This section reports the mean nearest-neighbour distances of 13 crystals of space group P-6m2. The values were calculated with GPAW, using PBE+D3(BJ). Unlike the other columns, the mean atomic mass is obtained directly from the composition.

| crystal | mean atomic mass (u) | mean nearest-neighbour distance (Å) |
|---|---|---|
| GaAuS2 | 83 | 2.384 |
| ReWMo2S8 | 68 | 2.400 |
| NbWMo2S8 | 60 | 2.417 |
| PtWS4 | 85 | 2.423 |
| Ti2NbMoS8 | 45 | 2.427 |
| GaAuSe2 | 106 | 2.527 |
| NbW2MoSe8 | 99 | 2.546 |
| ReMoTe2S2 | 100 | 2.563 |
| TaSbAs2F2 | 82 | 2.588 |
| GaAuTe2 | 130 | 2.724 |
| TaSbAs2Cl2 | 87 | 2.759 |
| InAuTe2 | 142 | 2.791 |
| VBi2SbI2 | 141 | 3.034 |

In general, the mean atomic mass is higher where the mean nearest-neighbour distance is larger. Compare Ti2NbMoS8 and GaAuS2: the mean nearest-neighbour distance is larger for Ti2NbMoS8 (2.427 Å against 2.384 Å), whereas the mean atomic mass of Ti2NbMoS8 is lower (45 u against 83 u). This does not follow the tendency. Similarly, the results for TaSbAs2F2 and GaAuSe2 do not fit the tendency. With 2.588 Å and 2.527 Å, respectively, the mean nearest-neighbour distance is larger for TaSbAs2F2, but the mean atomic mass of TaSbAs2F2, 82 u, is lower than that of GaAuSe2, 106 u. In GaAuS2 2.384 Å, GaAuSe2 2.527 Å, GaAuTe2 2.724 Å, where one element is exchanged for successive members of the same group, the mean nearest-neighbour distance grows from each compound to the next. The smallest mean nearest-neighbour distance was calculated for GaAuS2, 2.384 Å, whereas VBi2SbI2 reaches the largest mean nearest-neighbour distance in the set, 3.034 Å.